**Maximum atomic spin moment and maximum gap near the Fermi level of point defects in crystals that contain silicon**

This table holds the calculated maximum atomic spin moment and maximum gap near the Fermi level of 14 point defects in crystals that contain silicon. The calculations were done in VASP at the r2SCAN+rVV10 level. The atomic positions and cell shapes were relaxed with PBEsol first.

| crystal | crystal structure | defect | max. spin moment of an atom (μB) | max. gap near the Fermi level (eV) |
|---|---|---|---|---|
| Si3Ge3N8 | P-6 | N vacancy (next to 3 Si), cell of 27 atoms | 0.11 | 2.311 |
| Si5GeN8 | I-4 | Si vacancy (site 2 of 2), cell of 27 atoms | 0.49 | 2.557 |
| Ge2SiN4 | P2_1/m | Ge vacancy (site 2 of 2), cell of 27 atoms | 0.68 | 1.837 |
| Al2SiO5 | P-1 | Si vacancy (site 1 of 2), cell of 31 atoms | 0.74 | 4.043 |
| ZrHfSi2O8 | I-4m2 | Si vacancy (site 1 of 2), cell of 35 atoms | 0.76 | 3.669 |
| Zr2SiGeO8 | I-4 | Zr vacancy (site 2 of 2), cell of 23 atoms | 0.68 | 3.120 |
| Mg2SiGeO6 | R3 | Mg-on-Ge antisite, cell of 40 atoms | 0.17 | 5.243 |
| CaSiO3 | P-1 | B-doped, cell of 30 atoms | 0.47 | 4.465 |
| ZnCdSiO4 | I2_12_12_1 | Zn-on-Si antisite, cell of 28 atoms | 0.37 | 2.047 |
| La2Ti2SiO9 | C2/m | Ti vacancy (site 1 of 2), cell of 27 atoms | 0.62 | 2.280 |
| TiSiO4 | P321 | Ag-doped, cell of 36 atoms | 0.84 | 3.108 |
| TiSi2O6 | C2 | Nb-doped, cell of 36 atoms | 0.77 | 4.337 |
| Mg2SiGeN4 | P2_1 | Ga-doped, cell of 32 atoms | 0.17 | 3.645 |
| Si3N4 | I-43d | N vacancy, cell of 27 atoms | 0.10 | 2.028 |

The maximum gap near the Fermi level is largest for the Mg-on-Ge antisite in Mg2SiGeO6 (5.243 eV) and smallest for the Ge vacancy in Ge2SiN4 (1.837 eV). For these crystals, the maximum gap near the Fermi level and the maximum atomic spin moment appear to be unrelated. A similar maximum gap near the Fermi level does not guarantee a similar maximum atomic spin moment. The Si vacancy in ZrHfSi2O8 and Ga-doped Mg2SiGeN4 have 3.669 eV and 3.645 eV, but 0.76 μB and 0.17 μB. Among the entries, 9 crystals contain oxygen. Their maximum gap near the Fermi level averages 3.590 eV, and that of the other crystals 2.476 eV.